The following table lists 8 crystals of three elements together with their minimum optical phonon frequency and band gap, values that were obtained from PBEsol calculations carried out in VASP.

| crystal | structure | min. optical phonon at Γ (cm⁻¹) | band gap (eV) |
|---|---|---|---|
| CdPtSi | half-Heusler | 175.6 | 0.0 |
| NbReW2 | P4mm | 127.1 | 0.0 |
| NaHgP | P6_3mc | 16.0 | 0.0 |
| BaAgAs | P6_3/mmc | 64.1 | 0.0 |
| Nb2Hg2O7 | Fd-3m | -90.0 | 0.5 |
| Al3NiCu2 | P-3m1 | 110.5 | 0.0 |
| CaHCl | P6_3/mmc | 119.1 | 3.4 |
| TiSnS4 | Imma | -152.9 | 0.0 |

In this table, the band gap and the minimum optical phonon frequency do not appear to be related in any clear way. Of all the crystals listed, CdPtSi shows the highest minimum optical phonon frequency (175.6 cm⁻¹), while the lowest minimum optical phonon frequency belongs to TiSnS4 (-152.9 cm⁻¹).

Negative values in the phonon table should be read as imaginary frequencies. Wherever they occur, the structure cannot be regarded as stable in this form.